### Estimated Vickers hardness, minimum optical phonon frequency and formation energy of crystals of space group R3m that contain nitrogen

Here we look at 18 crystals of space group R3m that contain nitrogen. For each of them the table gives the estimated Vickers hardness, minimum optical phonon frequency and formation energy, calculated with PET-OMAD-S in UPET 0.3.1.

| crystal | estimated Vickers hardness (GPa) | min. optical phonon at Γ (cm⁻¹) | formation energy (eV/atom) |
|---|---|---|---|
| GaInAsN | 2 | 58.13 | 0.16 |
| Ga4In3As5N2 | 3 | 17.07 | −0.06 |
| In5As2PN2 | 4 | 23.18 | 0.07 |
| Al4As2PN | 4 | 55.60 | −0.44 |
| Al2In3P4N | 5 | 40.09 | −0.28 |
| Ga2In2AsN3 | 6 | 47.67 | −0.11 |
| Ga5As2PN2 | 6 | 44.31 | −0.17 |
| Ga7As3N4 | 6 | 39.29 | −0.15 |
| Ga5AsP2N2 | 7 | 47.90 | −0.20 |
| Ga2In5N7 | 9 | 40.00 | −0.12 |
| Ga3In2N5 | 11 | 57.63 | −0.30 |
| AlGa3InN5 | 13 | 68.70 | −0.61 |
| AlN | 17 | 132.26 | −1.48 |
| Ge2SnN4 | 20 | 124.08 | −0.02 |
| GaBN2 | 21 | 260.71 | −0.59 |
| Si4GeCN8 | 21 | 161.80 | −0.49 |
| B5P3N2 | 23 | 160.09 | −0.34 |
| SiGe4SnN8 | 24 | 151.87 | −0.26 |

There is a tendency in the table for the estimated Vickers hardness to be higher where the minimum optical phonon frequency is higher. GaInAsN and Ga2In5N7 are one example that goes against this tendency. GaInAsN has the higher minimum optical phonon frequency (58.13 cm⁻¹ against 40.00 cm⁻¹), but its estimated Vickers hardness is lower: 2 GPa against 9 GPa.

A similar minimum optical phonon frequency does not mean a similar estimated Vickers hardness. GaInAsN (58.13 cm⁻¹) and Ga3In2N5 (57.63 cm⁻¹) show this, with estimated Vickers hardnesses of 2 GPa and 11 GPa. Among the crystals in the table, GaBN2 has the highest minimum optical phonon frequency (260.71 cm⁻¹), and Ga4In3As5N2 has the lowest minimum optical phonon frequency (17.07 cm⁻¹). If we take the 8 crystals that contain arsenic, their mean minimum optical phonon frequency is 41.64 cm⁻¹. For the remaining crystals it is 119.72 cm⁻¹.